### Computed effective hole mass, mean nearest-neighbour distance, maximum zone-centre phonon frequency without LO shift and minimum direct gap of crystals that contain lead

For 7 crystals that contain lead, effective hole mass, mean nearest-neighbour distance, maximum zone-centre phonon frequency without LO shift and minimum direct gap were computed with PBEsol, using Quantum ESPRESSO, and are collected below.

```
crystal	structure	hole mass (mₑ)	mean nearest-neighbour distance (Å)	max. phonon at Γ, no LO shift (cm⁻¹)	minimum direct gap (eV)
CsPbBrCl2	P4/mmm	0.2	3.0674	126.8	1.526
PbCl2	Pnma	1.7	2.8461	219.2	3.844
CdPb2S3	P-3m1	0.5	2.8306	245.2	0.659
GePbC2	P-4m2	0.1	2.0754	632.8	0.448
HfTiPb2O6	I4mm	0.5	2.0572	811.1	2.643
SrZrTiPbO6	Pmm2	0.6	2.0509	786.6	2.826
Si4PbC5	I-4	0.5	1.9212	809.8	2.347
```

PbCl2 has the largest minimum direct gap of the set, 3.844 eV, while the smallest minimum direct gap is that of GePbC2, 0.448 eV. There is a general tendency for a larger minimum direct gap to come with a larger effective hole mass. Not every pair follows the tendency. The minimum direct gap of CsPbBrCl2 is larger than that of CdPb2S3 (1.526 eV versus 0.659 eV), while its effective hole mass of 0.2 mₑ is smaller than the 0.5 mₑ of CdPb2S3.